### Calculated density and mean nearest-neighbour distance for crystals that contain gallium

Calculated here with PET-OMat-S+D3(BJ) in UPET: density and mean nearest-neighbour distance of 8 crystals that contain gallium, one row per crystal.

\begin{tabular}{lrr}
\hline
crystal & density (g/cm³) & mean nearest-neighbour distance (Å) \\
\hline
ScGaInN3 (P2\_1) & 5.5 & 2.02 \\
GaInTe2 (P3m1) & 5.6 & 2.70 \\
Ga3InAs4 (P-43m) & 5.3 & 2.50 \\
Sr2NbGaO6 (Fm-3m) & 5.7 & 2.15 \\
Ga3In2As5 (Imm2) & 5.4 & 2.49 \\
ScGaO3 (P6\_3/mmc) & 4.8 & 1.98 \\
Sc2Al2GaSb5 (Imm2) & 4.4 & 2.69 \\
AlGaIn2As4 (P-4m2) & 5.1 & 2.52 \\
\hline
\end{tabular}

Knowing the mean nearest-neighbour distance of a crystal here says little about its density. GaInTe2 and Sc2Al2GaSb5 have nearly the same mean nearest-neighbour distance (2.70 Å and 2.69 Å), but their density differs clearly: 5.6 g/cm³ against 4.4 g/cm³. Of all entries, Sr2NbGaO6 comes out with the highest density (5.7 g/cm³) and Sc2Al2GaSb5 with the lowest density (4.4 g/cm³).